The table below lists the shear modulus and elastic constant C11 of 12 crystals that contain calcium, as I calculated them with SevenNet-0 in SevenNet 0.13.0.

```
crystal           structure  shear modulus (GPa)  C11 (GPa)
SrCa6Sn              P4/mmm                  7.0       24.2
CaLi5                P6/mmm                  9.4       31.9
CaZn6CdS8             P-42m                 20.9       82.0
SrCaF4               P4/mmm                 32.6      112.0
BaCaV2O6             P4/mmm                 48.4      171.3
CaMnIrP2              I-4m2                 48.8      210.7
CaNbO3     cubic perovskite                 56.4      339.4
Ca2VMnO6             P4/mmm                 62.6      221.7
Ca2VNiO6             P4/mmm                 66.2      249.9
Ca2ZrTiO6            P4/mmm                 87.2      275.7
Ca2TiSnO6            P4/mmm                 89.9      279.5
Ca2TaAlO6            P4/mmm                 98.3      373.7
```

Crystals with a higher shear modulus mostly have a higher elastic constant C11 as well. The tendency does not hold for Ca2VNiO6 and CaNbO3. The shear modulus of Ca2VNiO6 is higher (66.2 GPa against 56.4 GPa), but its elastic constant C11 (249.9 GPa) is lower than that of CaNbO3 (339.4 GPa).

Averaged over the 7 crystals that contain oxygen, the elastic constant C11 is 273.0 GPa. For the rest it is 92.2 GPa. In this table the highest elastic constant C11 belongs to Ca2TaAlO6, with 373.7 GPa, and the lowest elastic constant C11 to SrCa6Sn, with 24.2 GPa.